# Table of mean nearest-neighbour distance and density for crystals of space group I4mm

What follows are calculated mean nearest-neighbour distance and density for 18 crystals of space group I4mm. I did the calculations in VASP at the PBE level. Keep in mind that the mean atomic mass is not a computed result. It is fixed by the composition. I would expect the measured densities to be a bit higher, since PBE usually gives slightly larger volumes.

```json
[
  {"crystal": "Ca3Zn3B2N6", "mean nearest-neighbour distance (Å)": 1.78, "density (g/cm³)": 3.8, "mean atomic mass (u)": 30.1},
  {"crystal": "Y2AlGa2N5", "mean nearest-neighbour distance (Å)": 2.03, "density (g/cm³)": 5.7, "mean atomic mass (u)": 41.4},
  {"crystal": "Sc2AlIn2N5", "mean nearest-neighbour distance (Å)": 2.16, "density (g/cm³)": 5.9, "mean atomic mass (u)": 41.7},
  {"crystal": "TiCoRuSi6", "mean nearest-neighbour distance (Å)": 2.41, "density (g/cm³)": 4.7, "mean atomic mass (u)": 41.8},
  {"crystal": "CoNiMoSi6", "mean nearest-neighbour distance (Å)": 2.34, "density (g/cm³)": 5.0, "mean atomic mass (u)": 42.5},
  {"crystal": "Sr3VMoO7", "mean nearest-neighbour distance (Å)": 2.12, "density (g/cm³)": 5.5, "mean atomic mass (u)": 43.5},
  {"crystal": "Sr3TiRuO7", "mean nearest-neighbour distance (Å)": 2.13, "density (g/cm³)": 5.5, "mean atomic mass (u)": 43.6},
  {"crystal": "KYZn6P5", "mean nearest-neighbour distance (Å)": 2.57, "density (g/cm³)": 4.4, "mean atomic mass (u)": 51.9},
  {"crystal": "LaYGeO4", "mean nearest-neighbour distance (Å)": 2.15, "density (g/cm³)": 5.6, "mean atomic mass (u)": 52.1},
  {"crystal": "SrCePdO4", "mean nearest-neighbour distance (Å)": 2.10, "density (g/cm³)": 6.5, "mean atomic mass (u)": 56.9},
  {"crystal": "BaSr3Ta2In2O12", "mean nearest-neighbour distance (Å)": 2.17, "density (g/cm³)": 6.8, "mean atomic mass (u)": 59.2},
  {"crystal": "La3YCl4O4", "mean nearest-neighbour distance (Å)": 2.59, "density (g/cm³)": 5.1, "mean atomic mass (u)": 59.3},
  {"crystal": "Al3NiW", "mean nearest-neighbour distance (Å)": 2.60, "density (g/cm³)": 7.5, "mean atomic mass (u)": 64.7},
  {"crystal": "ZrTiPb2O6", "mean nearest-neighbour distance (Å)": 2.05, "density (g/cm³)": 7.7, "mean atomic mass (u)": 64.9},
  {"crystal": "Al3IrW", "mean nearest-neighbour distance (Å)": 2.64, "density (g/cm³)": 10.3, "mean atomic mass (u)": 91.4},
  {"crystal": "MgPb4Se4S", "mean nearest-neighbour distance (Å)": 2.86, "density (g/cm³)": 7.1, "mean atomic mass (u)": 120.1},
  {"crystal": "In4Bi3Sb", "mean nearest-neighbour distance (Å)": 3.11, "density (g/cm³)": 8.2, "mean atomic mass (u)": 151.0},
  {"crystal": "Pt6BiSb", "mean nearest-neighbour distance (Å)": 2.81, "density (g/cm³)": 17.5, "mean atomic mass (u)": 187.7}
]
```

The mean nearest-neighbour distance ranges from 1.78 Å for Ca3Zn3B2N6 up to 3.11 Å for In4Bi3Sb. I see a general trend: a larger mean nearest-neighbour distance usually comes with a higher mean atomic mass. One case that goes against this is TiCoRuSi6 and ZrTiPb2O6: TiCoRuSi6 has the larger mean nearest-neighbour distance of the two (2.41 Å against 2.05 Å), yet its mean atomic mass of 41.8 u is lower than the 64.9 u of ZrTiPb2O6. Although MgPb4Se4S and Pt6BiSb are about level in mean nearest-neighbour distance, at 2.86 Å and 2.81 Å, they are well apart in mean atomic mass, at 120.1 u and 187.7 u.